# Maximum zone-centre phonon frequency without LO shift, bulk modulus, Young's modulus and Poisson's ratio, calculated for crystals that contain arsenic

The table gives maximum zone-centre phonon frequency without LO shift, bulk modulus, Young's modulus and Poisson's ratio for 7 crystals that contain arsenic, calculated with PET-MAD-S 1.6 in UPET 0.3.1.

| crystal | structure | max. phonon at Γ, no LO shift (cm⁻¹) | bulk modulus (GPa) | Young's modulus (GPa) | Poisson's ratio |
|---|---|---|---|---|---|
| In5SbAs3P | Cm | 302.88 | 55 | 64.72 | 0.3021 |
| NaAsNF | R3m | 585.18 | 70 | 78.75 | 0.3128 |
| Al5Sb2As2P | Cm | 402.64 | 62 | 89.71 | 0.2570 |
| Ca2Cu2AsP | P-6m2 | 259.14 | 69 | 119.37 | 0.2124 |
| Cs2AgAsCl6 | P4/mmm | 245.92 | 27 | 35.34 | 0.2839 |
| RbSr2AsI2 | P-6m2 | 167.63 | 22 | 25.60 | 0.3095 |
| Zn2Pb2SbAsP2 | P1 | 325.97 | 55 | 68.97 | 0.2909 |

At the ends of the maximum zone-centre phonon frequency without LO shift range stand RbSr2AsI2, with 167.63 cm⁻¹, and NaAsNF, with 585.18 cm⁻¹. A higher maximum zone-centre phonon frequency without LO shift tends to go with a higher bulk modulus, though not without exceptions. Zn2Pb2SbAsP2 and Ca2Cu2AsP go against this tendency. The maximum zone-centre phonon frequency without LO shift of Zn2Pb2SbAsP2 is 325.97 cm⁻¹ and that of Ca2Cu2AsP is 259.14 cm⁻¹, but the bulk modulus of Zn2Pb2SbAsP2, 55 GPa, is lower than that of Ca2Cu2AsP, 69 GPa.